**Maximum shift of a host atom, maximum gap near the Fermi level and defect formation energy for a set of oxygen interstitials**

This table holds calculated maximum shift of a host atom, maximum gap near the Fermi level and defect formation energy for 17 oxygen interstitials. The calculations were done in VASP at the r2SCAN level.

```
crystal     crystal structure                            defect  max. shift of a host atom (Å)  max. gap near the Fermi level (eV)  defect formation energy (eV)
KSnAs                  P6_3mc  O interstitial, cell of 25 atoms                          0.335                                 0.7                         -2.69
Al2O3                    C2/m  O interstitial, cell of 31 atoms                          0.339                                 4.4                          2.37
YAuO2                P6_3/mmc  O interstitial, cell of 33 atoms                          0.423                                 1.1                          0.06
KMgBi                  P4/nmm  O interstitial, cell of 25 atoms                          0.430                                 1.1                         -2.64
Ga2InP3                  P3m1  O interstitial, cell of 25 atoms                          0.465                                 1.4                         -1.56
Li14P2N6O3                P-3  O interstitial, cell of 26 atoms                          0.607                                 4.5                         -0.88
SrMoO4                 I4_1/a  O interstitial, cell of 25 atoms                          0.623                                 3.5                          1.34
BaTiO3                     Pm  O interstitial, cell of 31 atoms                          0.641                                 2.3                          1.80
HfO2                   Pca2_1  O interstitial, cell of 25 atoms                          0.682                                 4.1                          7.72
MgCdS2                   R-3m  O interstitial, cell of 29 atoms                          0.693                                 2.0                         -0.79
MgO                 rock salt  O interstitial, cell of 55 atoms                          0.697                                 5.1                          8.92
MgZnCdO3               P2_1/m  O interstitial, cell of 25 atoms                          0.705                                 1.7                          1.91
SnSiO4                   Cmmm  O interstitial, cell of 25 atoms                          0.710                                 3.1                          1.95
ZrHf2TiO8               I-42m  O interstitial, cell of 25 atoms                          0.760                                 3.5                          1.85
MgAlInO4                 Imma  O interstitial, cell of 29 atoms                          0.821                                 3.3                          1.17
LaYH6O6                   P-6  O interstitial, cell of 29 atoms                          1.026                                 4.7                          0.61
Sc2AlN3                  Cmcm  O interstitial, cell of 25 atoms                          2.548                                 0.9                         -1.55
```

There is a tendency for the defect formation energy to be higher when the maximum gap near the Fermi level is larger. Compare the O interstitial in Li14P2N6O3 with the O interstitial in MgZnCdO3. The maximum gap near the Fermi level of the O interstitial in Li14P2N6O3 is larger (4.5 eV against 1.7 eV), while its defect formation energy is lower (-0.88 eV against 1.91 eV), contrary to the tendency. We also find the tendency broken for the O interstitial in LaYH6O6 relative to the O interstitial in SnSiO4. Even though the maximum gap near the Fermi level of the O interstitial in LaYH6O6 is larger (4.7 eV, against 3.1 eV for the O interstitial in SnSiO4), the computed defect formation energy of the O interstitial in LaYH6O6, 0.61 eV, is lower than the 1.95 eV obtained for the O interstitial in SnSiO4. Of the crystals in the table, the O interstitial in MgO has the highest defect formation energy (8.92 eV) and the O interstitial in KSnAs the lowest (-2.69 eV). The 12 crystals that contain oxygen have a mean defect formation energy of 2.40 eV. For the others, the mean is -1.85 eV.

The defect energies refer to neutral defects, with atoms exchanged with the pure elements.